### Results for crystals that contain silicon: minimum direct gaps

Listed below are 19 crystals that contain silicon with their minimum direct gaps, as obtained from PBEsol calculations in PySCF 2.15.1. Prior to these calculations, all structures were relaxed with r2SCAN. Unlike the other columns, the mean atomic mass is determined by the composition alone and does not come from the calculations.

```
crystal,structure,mean atomic mass (u),minimum direct gap (eV)
Si7Ge,I-42m,33.65,0.6
TaAlSiGeO8,I-4m2,36.39,3.9
Si5SnC6,P3m1,27.60,2.4
TaIrSi,half-Heusler,133.75,1.4
SiC,R-3m,20.05,1.7
RuSi,P2_13,64.58,0.3
SiGe,R-3m,50.36,0.5
HfSi2SnO8,Cmmm,40.11,2.7
Si2PbC3,P6_3mc,49.90,1.5
Si2GeSnO8,Cmmm,31.29,2.4
ZrSiC2,P3m1,35.83,0.8
La3AgSiS7,P6_3,64.76,1.9
Si3Ge,P3m1,39.22,0.6
Si5Ge,Cm,35.51,0.4
Si7Ge,Pm,33.65,0.5
YTaSiGeO8,I-4m2,41.55,3.6
TiSiC2,P3m1,24.99,1.3
SiC,wurtzite,20.05,3.9
SiSn,zinc blende,73.40,0.8
```

In this table, the minimum direct gap does not follow the mean atomic mass in any clear way. A mean minimum direct gap of 3.1 eV is obtained for the 4 crystals that contain oxygen, compared with 1.2 eV for the others. These calculations give no indication of whether every crystal listed can be made. Some of the crystals exist only on paper.